## Crystals of space group Fm-3m that contain fluorine: band gaps

For 14 crystals of space group Fm-3m that contain fluorine, the table gives the band gaps, as calculated with PBE in CP2K 2026.2. Structural relaxation was done separately, with PBEsol. No calculation is needed for the mean atomic mass, which follows from the formula.

| crystal | band gap (eV) | mean atomic mass (u) |
|---|---|---|
| KNa2AlF6 | 5.347 | 23 |
| KNa2ScF6 | 5.165 | 24 |
| K3CoF6 | 0.000 | 29 |
| Na2ScInF6 | 2.406 | 32 |
| Rb2NiF6 | 1.871 | 38 |
| Na2ScAuF6 | 0.861 | 40 |
| KNa2TlF6 | 3.421 | 40 |
| Zr3SnO4F6 | 2.166 | 41 |
| Zr3PbO4F6 | 2.803 | 47 |
| Cs2NiF6 | 1.771 | 49 |
| Cs2RbInF6 | 5.588 | 58 |
| Cs2InAgF6 | 2.059 | 60 |
| Cs2InTlF6 | 3.889 | 70 |
| Cs2HgBiF6 | 0.000 | 79 |

Mean atomic mass and band gap appear unrelated in these data.